The workflow computed band gaps for 7 crystals that contain germanium. It used G0W0@PBEsol as the method and VASP as the program. The results are collected in the following table. The calculations start from structures that had already been relaxed with r2SCAN. Unlike the other values, the mean atomic mass requires no calculation. The formula determines it.

| crystal | structure | band gap (eV) | mean atomic mass (u) |
|---|---|---|---|
| Mg2Ge | antifluorite | 0.5 | 40.41 |
| Si3Ge | Cmcm | 0.9 | 39.22 |
| GeSnO4 | Pnc2 | 3.0 | 42.56 |
| ZrGeSn2O8 | Cmm2 | 3.5 | 44.11 |
| CdGe2SnO7 | C2 | 3.7 | 44.40 |
| HfGeO4 | P4/nbm | 6.0 | 52.52 |
| Si3GeO8 | C2/m | 6.8 | 23.74 |

The band gap ranges from 0.5 eV for Mg2Ge to 6.8 eV for Si3GeO8. Knowing the mean atomic mass of a crystal in this table says little about its band gap.